We ran PBE+D3(BJ) calculations in VASP 6.6.1 for 11 crystals of four elements. The table shows the resulting effective electron mass and minimum direct gap. Structure relaxation was done separately, with PBEsol. Note on the mass column: these values come from the formulas, not from the calculations.

| crystal | electron mass (mₑ) | mean atomic mass (u) | minimum direct gap (eV) |
|---|---|---|---|
| Zn3Hg2SeS4 (R3m) | 0.082 | 80.5 | 0.6 |
| LiAgCO3 (Cc) | 0.673 | 29.1 | 2.5 |
| K2NaAlF6 (Fm-3m) | 0.537 | 24.2 | 7.2 |
| MgAg2SiS4 (I-4) | 0.230 | 49.5 | 2.0 |
| InGaZnO4 (R3m) | 0.197 | 44.8 | 1.3 |
| CsRbPb2I6 (P4/mmm) | 0.156 | 139.4 | 1.2 |
| ZnCdSiO4 (Imma) | 0.248 | 38.6 | 1.2 |
| Cd3HgSe2S2 (Pmm2) | 0.050 | 95.0 | 0.4 |
| ZnCdGeO4 (Imma) | 0.198 | 44.9 | 0.7 |
| K5AuI2O2 (Pbam) | 0.795 | 67.8 | 2.1 |
| Zn4TeSeS2 (P3m1) | 0.132 | 66.5 | 0.4 |

In this table, minimum direct gap and effective electron mass tend to rise together. K2NaAlF6 breaks the pattern when set beside K5AuI2O2. Its minimum direct gap is larger (7.2 eV against 2.1 eV). Its effective electron mass, however, is smaller (0.537 mₑ against 0.795 mₑ). Averaged over the 3 crystals that contain selenium, the minimum direct gap is 0.5 eV. For the rest it is 2.3 eV.